# Volume per atom, band gap and Young's modulus of crystals that contain scandium

Listed here are 14 crystals that contain scandium together with their volume per atom, band gap and Young's modulus. The calculations used PBEsol as implemented in the unnamed code. The mean atomic mass is not a calculated result. It follows from the formula.

```
crystal      structure  volume per atom (Å³)  band gap (eV)  Young's modulus (GPa)  mean atomic mass (u)
Sc3Al2N5          Immm                 10.06          0.519                  392.2                 25.89
YSc2F9            Cmmm                 17.62          6.341                   97.0                 29.15
ScN           P6_3/mmc                 13.14          0.331                  187.1                 29.48
Na3Y2ScO6         C2/m                 12.97          4.340                  148.8                 32.31
ScGaO3            C2/m                 11.72          3.458                  171.2                 32.54
Sc3GaIn2N6        P3m1                 14.00          0.964                  120.0                 43.19
Sc4Al3Ru         Im-3m                 17.99          0.000                  148.0                 45.23
ScInN2          P4/nmm                 11.87          0.406                  302.8                 46.95
ScTaO4           I-4m2                 13.05          2.732                  151.1                 48.32
Sc2Ga2As3N      I4/mmm                 17.44          0.000                  136.6                 58.52
ScAl2Ga3As6       P31m                 23.64          0.800                   69.4                 63.14
ScVMo2            P2/m                 15.66          0.000                  141.2                 71.95
ScInCu        P6_3/mmc                 18.15          0.000                  117.1                 74.44
ScAuC           P6_3mc                 14.40          0.420                  140.0                 84.65
```

At the top of the range in Young's modulus stands Sc3Al2N5 with 392.2 GPa. At the bottom stands ScAl2Ga3As6 with 69.4 GPa. Crystals with a larger volume per atom mostly have a lower Young's modulus. Compare Sc4Al3Ru with Sc3GaIn2N6. Sc4Al3Ru has the larger volume per atom, 17.99 Å³ against 14.00 Å³, and still its Young's modulus of 148.0 GPa is higher than the 120.0 GPa of Sc3GaIn2N6. ScN and Na3Y2ScO6 are another exception. ScN has the larger volume per atom (13.14 Å³ against 12.97 Å³), yet its Young's modulus is higher, at 187.1 GPa compared with 148.8 GPa. Averaged over the 5 crystals that contain nitrogen, the Young's modulus is 227.7 GPa. The remaining crystals average 131.5 GPa. Similar volumes per atom (11.72 Å³ for ScGaO3, 11.87 Å³ for ScInN2) do not bring similar Young's moduli here: 171.2 GPa against 302.8 GPa.